For this part of the report we calculated the minimum direct gaps of 13 crystals that contain indium using HSE06 in VASP 6.6.1, and the results are collected in the table. The geometries were relaxed first, using PBE, and then kept fixed for these calculations. The mean atomic mass in the table is not a calculated result, since it follows directly from the formula.

```json
[
  {"crystal": "AlGaInSb3 (P3m1)", "minimum direct gap (eV)": 0.4, "mean atomic mass (u)": 96.1},
  {"crystal": "Al3InN4 (P3m1)", "minimum direct gap (eV)": 2.5, "mean atomic mass (u)": 31.5},
  {"crystal": "In5BN6 (Cm)", "minimum direct gap (eV)": 0.7, "mean atomic mass (u)": 55.7},
  {"crystal": "GaInP2 (P-4m2)", "minimum direct gap (eV)": 1.6, "mean atomic mass (u)": 61.6},
  {"crystal": "In4As3P (P3m1)", "minimum direct gap (eV)": 0.4, "mean atomic mass (u)": 89.4},
  {"crystal": "GaIn5As6 (Cm)", "minimum direct gap (eV)": 0.2, "mean atomic mass (u)": 91.1},
  {"crystal": "AlInAsP (R3m)", "minimum direct gap (eV)": 1.4, "mean atomic mass (u)": 61.9},
  {"crystal": "AlGaInAs3 (Imm2)", "minimum direct gap (eV)": 1.1, "mean atomic mass (u)": 72.7},
  {"crystal": "ScInCu2O4 (P-31m)", "minimum direct gap (eV)": 2.5, "mean atomic mass (u)": 43.9},
  {"crystal": "InCuC2O6 (R-3)", "minimum direct gap (eV)": 2.1, "mean atomic mass (u)": 29.8},
  {"crystal": "YSc2InN4 (Cmmm)", "minimum direct gap (eV)": 1.9, "mean atomic mass (u)": 43.7},
  {"crystal": "Y2GaInN4 (Cm)", "minimum direct gap (eV)": 1.9, "mean atomic mass (u)": 52.3},
  {"crystal": "Al7InP4N4 (Cm)", "minimum direct gap (eV)": 1.1, "mean atomic mass (u)": 30.2}
]
```

Although InCuC2O6 and Al7InP4N4 are very close in mean atomic mass, at 29.8 u and 30.2 u, their minimum direct gaps of 2.1 eV and 1.1 eV are far apart. Crystals with a higher mean atomic mass mostly have a smaller minimum direct gap. Y2GaInN4 and Al7InP4N4 depart from this pattern. The mean atomic mass is higher for Y2GaInN4 (52.3 u) than for Al7InP4N4 (30.2 u), yet the minimum direct gap of Y2GaInN4, at 1.9 eV, is larger than the 1.1 eV found for Al7InP4N4. AlInAsP compared with In5BN6 does not follow the tendency either. With 61.9 u against 55.7 u, AlInAsP has the higher mean atomic mass, yet AlInAsP has a minimum direct gap of 1.4 eV, which is larger than the 0.7 eV we got for In5BN6. The 4 crystals that contain arsenic have a mean minimum direct gap of 0.8 eV, compared with 1.6 eV for the others.